Calculations with r2SCAN+D3(BJ) in the unnamed code gave the maximum shift of a host atom and gap between filled and empty levels of 15 point defects in crystals that contain hafnium, which are listed in the table.

| crystal | crystal structure | defect | max. shift of a host atom (Å) | gap between filled and empty levels (eV) |
|---|---|---|---|---|
| ZrHf3S8 | C2/m | Hf vacancy (site 2 of 2), cell of 23 atoms | 0.843 | 1.4 |
| HfTe5 | Cmcm | Hf vacancy, cell of 35 atoms | 0.657 | 0.0 |
| HfSn3S8 | Cm | S vacancy (site 8 of 8), cell of 23 atoms | 0.593 | 0.0 |
| Hf2SnSe3S3 | P3m1 | S vacancy (site 2 of 3), cell of 62 atoms | 0.572 | 0.6 |
| Hf5Se9S | P3m1 | Se vacancy (site 3 of 9), cell of 44 atoms | 0.347 | 0.0 |
| ZrHfSn4Se4S8 | Cm | Sn interstitial, cell of 37 atoms | 0.344 | 0.0 |
| Hf4TiSe10 | P-3m1 | Se vacancy (site 5 of 5), cell of 44 atoms | 0.329 | 0.0 |
| Zr2Hf3Se7S3 | P3m1 | Se vacancy (site 2 of 7), cell of 44 atoms | 0.327 | 0.0 |
| Hf3Se5S | Cm | Se vacancy (site 2 of 5), cell of 26 atoms | 0.311 | 0.0 |
| Ba2HfTiO6 | Fm-3m | H interstitial, cell of 41 atoms | 0.180 | 0.0 |
| Hf2PtS6 | P-3m1 | Hf-on-Pt antisite, cell of 36 atoms | 0.167 | 1.1 |
| ZrHf2N4 | Cmcm | N vacancy (next to 3 Hf and 2 Zr), cell of 41 atoms | 0.107 | 0.0 |
| Hf2SeS3 | P3m1 | Se vacancy, cell of 23 atoms | 0.032 | 0.1 |
| HfSn2SeS5 | P3m1 | S-on-Se antisite, cell of 36 atoms | 0.027 | 1.2 |
| ZrHf2Se6 | C2/m | Zr-on-Hf antisite, cell of 27 atoms | 0.020 | 0.7 |

At the two ends of the range of maximum shift of a host atom stood the Hf vacancy in ZrHf3S8 with 0.843 Å and the Zr-on-Hf antisite in ZrHf2Se6 with 0.020 Å. The gap between filled and empty levels and the maximum shift of a host atom showed no clear relation in this table.